Listed here are 11 yttrium-doped crystals with their substitution energy and density of states near the Fermi level. The values were calculated with PBEsol, using VASP.

```
crystal,crystal structure,defect,substitution energy (eV),DOS within 0.4 eV of the Fermi level (states/eV per atom)
Zr3Sn,Pm-3n,"Y-doped, cell of 32 atoms",0.27,1.232
Zr2Hf3Sn,Pmm2,"Y-doped, cell of 24 atoms",0.52,0.959
Ba3N,P6_3/mcm,"Y-doped, cell of 24 atoms",-0.29,0.931
Li3LaMn2,P6/mmm,"Y-doped, cell of 36 atoms",0.11,0.819
ScTe,NiAs type,"Y-doped, +1% biaxial strain in the (0001) plane, cell of 36 atoms",-0.23,0.748
LaCu2,P6/mmm,"Y-doped, cell of 36 atoms",-0.11,0.657
BaSi2,P6/mmm,"Y-doped, cell of 36 atoms",0.14,0.513
WN,WC type,"Y-doped, cell of 36 atoms",-2.78,0.479
CaCu5,P6/mmm,"Y-doped, cell of 36 atoms",-0.42,0.412
SrCu4As2,R-3m,"Y-doped, cell of 28 atoms",-0.27,0.225
LaB6,Pm-3m,"Y-doped, cell of 56 atoms",1.17,0.130
```

Within this set, knowing the substitution energy of a crystal says little about its density of states near the Fermi level. The 3 crystals that contain copper have a mean density of states near the Fermi level of 0.431 states/eV per atom, against 0.726 states/eV per atom for the others. At one end of the range stands Y-doped Zr3Sn, with a density of states near the Fermi level of 1.232 states/eV per atom. At the other stands Y-doped LaB6, with 0.130 states/eV per atom. All defects are taken as neutral, with energies referred to exchange of atoms with the pure elements.